## Calculated values: volume per atom and formation energy of crystals that contain antimony

The following 9 crystals that contain antimony are shown with volume per atom and formation energy. The calculations used PBE and were run in VASP 6.6.1.

\begin{tabular}{lrr}
\hline
crystal & volume per atom (Å³) & formation energy (eV/atom) \\
\hline
Co2Cu2SbAs (P4mm) & 14.571 & -0.041 \\
GaIn4Sb5 (I-4m2) & 35.191 & -0.120 \\
AlIn5Sb6 (Immm) & 27.546 & 0.079 \\
CaZn2Sb2 (P-3m1) & 26.162 & -0.446 \\
La2CuRuSb4 (P-4m2) & 25.488 & -0.630 \\
Bi2Sb2Te3Se3 (Pm) & 33.453 & -0.245 \\
NaSb (P2\_1/c) & 30.366 & -0.330 \\
In4SbAsP2 (C2) & 29.562 & -0.179 \\
Al4SbAsP2 (R3m) & 23.669 & -0.419 \\
\hline
\end{tabular}

- Sorting these crystals by formation energy gives no clear order in volume per atom.
- The formation energy ranges from −0.630 eV/atom for La2CuRuSb4 to 0.079 eV/atom for AlIn5Sb6.
- Of these crystals, 3 contain indium. Their mean formation energy is −0.073 eV/atom, against −0.352 eV/atom for the others.